Crystals of space group P-4m2: entropy at 298 K and transverse speed of sound

The following table gives the entropy at 298 K and transverse speed of sound for 12 crystals of space group P-4m2. Every entry is the result of a PBEsol calculation performed with Quantum ESPRESSO.

```
crystal   entropy at 298 K (J/(K·mol of atoms))  transverse speed of sound (km/s)
B2PN                                       7.64                              8.17
AlBP2                                     16.23                              5.32
MgZnO2                                    18.80                              3.13
Be2TeSe                                   24.14                              3.11
Si3Sn                                     25.61                              3.55
Zn2SO                                     26.49                              2.67
MgZnS2                                    27.79                              2.79
GaAl3As4                                  29.01                              3.14
MgZnSe2                                   34.88                              2.16
MgZnTe2                                   40.14                              1.85
In2SbAs                                   41.99                              1.97
Cd2TeS                                    42.26                              1.65
```

Of the crystals in the table, Cd2TeS has the highest entropy at 298 K, 42.26 J/(K·mol of atoms), and B2PN the lowest, 7.64 J/(K·mol of atoms). On the whole, crystals with a higher entropy at 298 K have a lower transverse speed of sound, although there are exceptions. Consider Si3Sn and MgZnO2. The entropy at 298 K is 25.61 J/(K·mol of atoms) for Si3Sn and 18.80 J/(K·mol of atoms) for MgZnO2, so Si3Sn has the higher entropy at 298 K. Its transverse speed of sound, however, is higher: 3.55 km/s, as against 3.13 km/s. GaAl3As4 and Be2TeSe also run against the tendency: the entropy at 298 K is 29.01 J/(K·mol of atoms) for GaAl3As4 and 24.14 J/(K·mol of atoms) for Be2TeSe, yet the transverse speed of sound is 3.14 km/s for GaAl3As4 and 3.11 km/s for Be2TeSe, so the transverse speed of sound of GaAl3As4 is higher.